**Results for crystals of space group C222 that contain oxygen: mean nearest-neighbour distance, lattice parameter b and band gap**

The table below lists the mean nearest-neighbour distance, lattice parameter b and band gap of 8 crystals of space group C222 that contain oxygen, calculated with WC in SIESTA 5.4.2. You do not need a calculation for the mean atomic mass: it is determined by the formula alone.

| crystal | mean nearest-neighbour distance (Å) | b (Å) | mean atomic mass (u) | band gap (eV) |
|---|---|---|---|---|
| HfNb3O8 | 2.0149 | 8.9845 | 49 | 0.0 |
| Zr2HfTiO8 | 2.0080 | 10.4130 | 45 | 2.9 |
| TiNb3O8 | 1.9831 | 8.7685 | 38 | 0.0 |
| LaScTa2O8 | 2.0105 | 11.5086 | 56 | 2.4 |
| Ti2NbVO8 | 1.9456 | 9.5470 | 31 | 0.0 |
| HfSi2O6 | 1.6634 | 9.8065 | 37 | 5.1 |
| TaNb3O8 | 1.9918 | 8.7287 | 49 | 0.0 |
| HfTi3O8 | 1.9398 | 9.8417 | 38 | 2.2 |

As a tendency, a crystal with a larger lattice parameter b also has a larger band gap. Not every pair fits. Take LaScTa2O8 (lattice parameter b 11.5086 Å, band gap 2.4 eV) and HfSi2O6 (lattice parameter b 9.8065 Å, band gap 5.1 eV): LaScTa2O8 has the larger lattice parameter b, yet its band gap is smaller. With 11.5086 Å, the lattice parameter b of LaScTa2O8 is the largest in this table. The lattice parameter b of TaNb3O8, 8.7287 Å, is the smallest.